Computed density, maximum zone-centre phonon frequency without LO shift and elastic constant C44 of selected crystals of space group I4_1/amd

Listed below are 7 crystals of space group I4_1/amd together with their density, maximum zone-centre phonon frequency without LO shift and elastic constant C44. All values were obtained from PET-MAD-S 1.6 calculations performed in UPET 0.3.1.

```
crystal,density (g/cm³),"max. phonon at Γ, no LO shift (cm⁻¹)",C44 (GPa)
ZrTiC2,5.8,589,147.8
ScInN2,6.5,507,143.2
TiRu2,9.7,277,84.3
NbCu,8.6,218,35.3
WPbO4,7.3,929,12.8
La2BiTe,7.2,117,10.4
BaLi4P2,2.1,570,8.3
```

The elastic constant C44 ranges from 8.3 GPa for BaLi4P2 to 147.8 GPa for ZrTiC2. The elastic constant C44 does not follow the maximum zone-centre phonon frequency without LO shift in any evident way within this set.